Films with (11-20) faces that contain nitrogen and their calculated mean nearest-neighbour distance and surface energy

For 13 films with (11-20) faces that contain nitrogen, the mean nearest-neighbour distance and surface energy listed here were obtained from calculations with PET-OMAD-S, carried out in UPET 0.3.1.

| crystal | crystal structure | film | mean nearest-neighbour distance (Å) | surface energy (J/m²) |
|---|---|---|---|---|
| In5As3N2(11-20) | R3m | 7.9 Å | 2.32 | 0.3 |
| In2SbN(11-20) | R3m | 3.9 Å | 2.26 | 0.2 |
| Nb2CN(11-20) | P-6m2 | 8.9 Å | 2.14 | 2.7 |
| TaN(11-20) | WC type | 7.3 Å | 2.12 | 3.1 |
| TaNbCN(11-20) | P3m1 | 9.0 Å | 2.12 | 3.2 |
| Ta2N(11-20) | P-31m | 10.5 Å | 2.11 | 3.1 |
| HfMoN2(11-20) | P-6m2 | 6.0 Å | 2.09 | 1.8 |
| HfTiTaN3(11-20) | P3m1 | 7.7 Å | 2.07 | 2.6 |
| AlGaAsN(11-20) | P3m1 | 3.6 Å | 1.96 | 0.2 |
| Al3InN4(11-20) | P3m1 | 6.4 Å | 1.86 | 1.8 |
| MgSiN2(11-20) | P3m1 | 7.7 Å | 1.77 | 1.0 |
| B2PN(11-20) | P3m1 | 8.7 Å | 1.63 | 0.2 |
| BN(11-20) | wurtzite | 6.4 Å | 1.49 | 2.5 |

No clear relation between the surface energy and the mean nearest-neighbour distance can be discerned in this table. The 4 crystals that contain tantalum have a mean surface energy of 3.0 J/m², while the remaining crystals have a mean of 1.2 J/m².